# Computed maximum gap near the Fermi level and distance to the site's neighbours of selected point defects in crystals that contain sulfur

This brief collects calculated values of maximum gap near the Fermi level and distance to the site's neighbours for 12 point defects in crystals that contain sulfur. All calculations were done with PBE+D3(BJ) in GPAW.

| crystal | crystal structure | defect | max. gap near the Fermi level (eV) | mean distance to neighbours (Å) |
|---|---|---|---|---|
| YBi2SbS6 | Cm | 8.33% Br | 0.88 | 3.083 |
| Ga2SeS | P3m1 | 12.5% Zn | 0.69 | 2.402 |
| WS2 | P6_3/mmc | 6.25% As | 0.66 | 2.533 |
| W2SeS3 | P3m1 | P-doped, cell of 24 atoms | 0.62 | 2.417 |
| WMo3Se2S6 | Pmm2 | Br-doped, cell of 24 atoms | 0.52 | 2.607 |
| ZrHf3Se3S5 | Pm | Cl-doped, cell of 24 atoms | 0.48 | 2.658 |
| Mo2Se3S | Pmn2_1 | As-doped, cell of 24 atoms | 0.39 | 2.523 |
| SnS2 | CdI2 type | Bi-doped, cell of 27 atoms | 0.34 | 3.000 |
| WMoSeS3 | P3m1 | 8.33% P | 0.33 | 2.427 |
| W2Mo2SeS7 | P3m1 | P-doped, cell of 48 atoms | 0.32 | 2.419 |
| SnSeS | P3m1 | 16.7% P, +0.75% biaxial strain in the (0001) plane | 0.25 | 2.592 |
| WMoSe2S2 | P-6m2 | Sc-doped, cell of 24 atoms | 0.23 | 2.498 |

No clear trend links the distance to the site's neighbours to the maximum gap near the Fermi level in the data shown. The crystals Br-doped WMo3Se2S6 and SnSeS with 16.7% P have nearly the same distance to the site's neighbours (2.607 Å and 2.592 Å), but clearly different values of the maximum gap near the Fermi level: 0.52 eV and 0.25 eV.